Data for crystals of three elements: mean nearest-neighbour distance and refractive index

I used VASP with PBE to calculate the mean nearest-neighbour distance and refractive index of 11 crystals of three elements. The table collects the results.

\begin{tabular}{lrrr}
\hline
crystal & structure & mean nearest-neighbour distance (Å) & long-wavelength refractive index \\
\hline
ZnPtF6 & R-3 & 1.98 & 1.799 \\
KAu3O2 & P-3m1 & 2.33 & 2.145 \\
Li6TeO6 & R-3 & 1.92 & 1.748 \\
Ba2PbO4 & Pbam & 2.37 & 2.241 \\
AlInO3 & P6\_3/mmc & 1.96 & 1.992 \\
NaScF4 & R-3m & 2.15 & 1.541 \\
LiAgF2 & Pmn2\_1 & 1.99 & 1.732 \\
TaNbO5 & Cm & 1.88 & 1.994 \\
PbTiO3 & R3m & 2.00 & 2.680 \\
LiRhO2 & R-3m & 2.11 & 2.720 \\
BaSrF4 & R-3m & 2.57 & 1.508 \\
\hline
\end{tabular}

Sorting the crystals by refractive index does not bring their mean nearest-neighbour distance into any recognisable order. The refractive index ranges from 1.508 for BaSrF4 to 2.720 for LiRhO2.